**Calculated maximum shift of a host atom, outward shift of the neighbours and maximum gap near the Fermi level of point defects in crystals that contain selenium**

For each of 17 point defects in crystals that contain selenium, maximum shift of a host atom, outward shift of the neighbours and maximum gap near the Fermi level are given. These were obtained with PBE, run in the unnamed plane-wave code.

```
crystal       crystal structure                                                                        defect  max. shift of a host atom (Å)  mean outward shift of neighbours (Å)  max. gap near the Fermi level (eV)
ZnAl2Se4                    I-4                                    Al vacancy (site 1 of 2), cell of 34 atoms                            0.9                                  -0.4                                 0.5
MgCdSeS                    P3m1                                            S-on-Se antisite, cell of 36 atoms                            0.1                                  -0.1                                 1.4
Zn7HgSe2S6                   Cm                                     S vacancy (site 6 of 6), cell of 31 atoms                            0.7                                  -0.1                                 1.4
Tl3AsSe3                    R3m                                                  As vacancy, cell of 27 atoms                            2.2                                  -0.8                                 0.7
AlCuSeS                      Cm       S vacancy, −2.25% biaxial strain in the (11-20) plane, cell of 35 atoms                            0.7                                  -0.6                                 0.6
AlGaCu2Se4                  I-4                                           Ga-on-Al antisite, cell of 40 atoms                            0.0                                   0.0                                 0.3
Zn3Be2Te3Se2                R3m                            Te-on-Se antisite (next to 4 Be), cell of 30 atoms                            0.2                                   0.1                                 0.9
PtSn2Se3S3                    –                             Se vacancy (site 1 of 3), sheet, cell of 26 atoms                            0.6                                   0.1                                 0.5
GaInCdSe4                   I-4                                           In-on-Cd antisite, cell of 35 atoms                            0.0                                   0.0                                 1.0
Pb7SeS6                    C2/m                                     S vacancy (site 2 of 3), cell of 27 atoms                            0.1                                  -0.1                                 0.4
Cd2TeSe                   P-4m2                                                  Cd vacancy, cell of 31 atoms                            0.3                                  -0.2                                 0.6
Zn3CdSeS3                    Cm  Zn-on-Cd antisite, +1.6% biaxial strain in the (001) plane, cell of 32 atoms                            0.2                                  -0.1                                 1.4
AlInHgSe2S2                  C2                                                  Hg vacancy, cell of 34 atoms                            0.3                                  -0.2                                 1.2
Zn6SeS5                      Cm                              Se-on-S antisite (site 2 of 5), cell of 24 atoms                            0.1                                   0.1                                 1.7
Zn2SeS                    P-4m2                                                   S vacancy, cell of 31 atoms                            0.7                                   0.0                                 1.8
Zn2InAgSe4                   Cm                                    Zn vacancy (site 1 of 2), cell of 31 atoms                            0.4                                  -0.1                                 0.4
Ga4In2SeS5                    –                             Ga vacancy (site 3 of 4), sheet, cell of 35 atoms                            1.2                                  -0.7                                 1.1
```

In this table, the outward shift of the neighbours does not follow the maximum gap near the Fermi level in any clear way. Of all entries, the S vacancy in Zn2SeS has the largest maximum gap near the Fermi level (1.8 eV) and the Ga-on-Al antisite in AlGaCu2Se4 the smallest (0.3 eV). Averaged over the 10 crystals that contain sulfur, the maximum gap near the Fermi level is 1.1 eV. Over the remaining crystals it is 0.6 eV.